### Results for maximum zone-centre phonon frequency without LO shift, mean nearest-neighbour distance and minimum optical phonon frequency of crystals that contain silicon

The maximum zone-centre phonon frequency without LO shift, mean nearest-neighbour distance and minimum optical phonon frequency of 13 crystals that contain silicon were calculated with PET-OMat-S by means of UPET. The values are reported in the table below.

<table>
<tr><th>crystal</th><th>structure</th><th>max. phonon at Γ, no LO shift (cm⁻¹)</th><th>mean nearest-neighbour distance (Å)</th><th>min. optical phonon at Γ (cm⁻¹)</th></tr>
<tr><td>Co2NiSi</td><td>Heusler</td><td>308.41</td><td>2.40</td><td>204.4</td></tr>
<tr><td>CaAl2SiPb</td><td>P3m1</td><td>330.25</td><td>2.68</td><td>55.2</td></tr>
<tr><td>Hf2GaSi</td><td>Pmn2_1</td><td>357.89</td><td>2.62</td><td>80.4</td></tr>
<tr><td>HgPdSi2</td><td>Cmcm</td><td>389.88</td><td>2.57</td><td>-54.2</td></tr>
<tr><td>PdPtSi2</td><td>Pmn2_1</td><td>395.33</td><td>2.44</td><td>45.1</td></tr>
<tr><td>Pd2Pt6Si7Ge</td><td>Pm</td><td>401.35</td><td>2.44</td><td>10.6</td></tr>
<tr><td>ScNbSi4</td><td>I4/mmm</td><td>408.41</td><td>2.62</td><td>82.5</td></tr>
<tr><td>Ti2NiRuSi2</td><td>P2_1/m</td><td>416.63</td><td>2.44</td><td>109.5</td></tr>
<tr><td>Ta2PtWSi4</td><td>Pm</td><td>436.24</td><td>2.51</td><td>60.5</td></tr>
<tr><td>NiSi2</td><td>P4/mmm</td><td>478.68</td><td>2.36</td><td>169.8</td></tr>
<tr><td>Nb2SiC</td><td>Pmmn</td><td>683.79</td><td>2.26</td><td>-161.7</td></tr>
<tr><td>TaSi2C3</td><td>I-4m2</td><td>780.01</td><td>1.94</td><td>155.3</td></tr>
<tr><td>Zr3Si3N8</td><td>P-6</td><td>922.90</td><td>1.84</td><td>-113.0</td></tr>
</table>

When the entries are compared, no systematic connection is found between the minimum optical phonon frequency and the maximum zone-centre phonon frequency without LO shift. Averaged over the 3 crystals that contain nickel, the minimum optical phonon frequency amounts to 161.2 cm⁻¹. For the rest of the table the corresponding mean is 16.1 cm⁻¹. By the convention adopted for the table, imaginary phonon frequencies are reported as negative numbers. A structure for which such a frequency is found is not stable in the form in which it was computed.